Crystals of space group Imma and their volume per atom and density

Calculations with PBE in VASP 6.6.1 gave the volume per atom and density of 19 crystals of space group Imma. The table shows the results. The mean atomic mass is set by the formula of each crystal. The calculations do not affect it.

| crystal | mean atomic mass (u) | volume per atom (Å³) | density (g/cm³) |
|---|---|---|---|
| K | 39 | 78.5 | 0.8 |
| NbSnSe4 | 88 | 27.3 | 5.4 |
| SiSe3 | 66 | 25.3 | 4.4 |
| Si2Sn | 58 | 24.8 | 3.9 |
| GaInSeS4 | 56 | 22.4 | 4.2 |
| Si2Ge | 43 | 21.4 | 3.3 |
| SiO2 | 20 | 19.0 | 1.7 |
| Si2O | 24 | 18.9 | 2.1 |
| HfPt2 | 190 | 18.1 | 17.4 |
| SiO | 22 | 17.3 | 2.1 |
| HfSi2 | 78 | 16.2 | 8.0 |
| CuW2 | 144 | 15.5 | 15.4 |
| Mg2SnO4 | 33 | 11.9 | 4.6 |
| N | 14 | 9.2 | 2.5 |
| B | 11 | 8.8 | 2.0 |
| TiBH | 20 | 8.4 | 3.9 |
| LiB2 | 10 | 7.4 | 2.1 |
| C | 12 | 6.6 | 3.0 |
| LiBH3 | 4 | 5.9 | 1.2 |

The density tends to follow the mean atomic mass. When the mean atomic mass is higher, the density is mostly higher. An exception is K. Its mean atomic mass of 39 u is higher than the 12 u of C. Its density of 0.8 g/cm³ is lower than the 3.0 g/cm³ of C. K has heavier atoms, yet it is less dense than C. Its atoms take up more room, at 78.5 Å³ against 6.6 Å³. That accounts for the difference. The density ranges from 0.8 g/cm³ for K to 17.4 g/cm³ for HfPt2.